This table lists the degree of spin polarisation near the Fermi level and volume per atom of 11 crystals that contain manganese, as calculated with PBE in SIESTA 5.4.2.

```
crystal,structure,degree of spin polarisation (%),volume per atom (Å³)
MnTl2CoI6,P-3m1,65,36.75
BaMnSb2,I4/mmm,31,31.17
MnTl2CoBr6,P-3m1,72,29.90
MnSe,rock salt,9,20.40
MnCu3Sb2,P4mm,12,17.49
Mn2ZnAg,P4/mmm,65,15.16
MgMn2CdO4,Pm,72,14.15
MnNi2Ge,Heusler,22,12.31
MnCoNiGe,F-43m,46,12.20
MnFeNi2,P4mm,32,11.05
MnCrO4,Cmmm,75,9.50
```

In these data, volume per atom and degree of spin polarisation near the Fermi level do not appear to be related in any clear way. The highest degree of spin polarisation near the Fermi level in the table belongs to MnCrO4 (75 %), the lowest to MnSe (9 %).